# Results for crystals that contain indium: volume per atom, band gap and maximum zone-centre phonon frequency without LO shift

The table lists the volume per atom, band gap and maximum zone-centre phonon frequency without LO shift of 8 crystals that contain indium, which we calculate with r2SCAN in the unnamed plane-wave code.

```
crystal	volume per atom (Å³)	band gap (eV)	max. phonon at Γ, no LO shift (cm⁻¹)
In4SbP3 (Cm)	27.908	0.2	322.5
AlGaIn2Sb4 (P-4m2)	32.052	0.4	315.0
InRh (CsCl type)	16.448	0.0	175.0
Ba2TaInO6 (Fm-3m)	14.319	4.8	817.3
InAuO (P-42m)	19.995	0.0	558.9
In3AsP2 (Imm2)	26.633	0.7	326.4
MnIn2O4 (spinel)	13.154	1.0	582.1
Sc3AlInN5 (Cm)	11.041	1.3	660.8
```

The band gap tends to rise with the maximum zone-centre phonon frequency without LO shift: where the maximum zone-centre phonon frequency without LO shift is higher, the band gap is mostly larger too. InAuO and AlGaIn2Sb4 go against this tendency. The maximum zone-centre phonon frequency without LO shift of InAuO is higher (558.9 cm⁻¹ against 315.0 cm⁻¹), yet its band gap is smaller (0.0 eV against 0.4 eV). For the remaining crystals the mean band gap is 0.5 eV, while for the 3 that contain oxygen it is 1.9 eV.

Calculations like these cannot tell whether every listed crystal can be made, and some exist only on paper.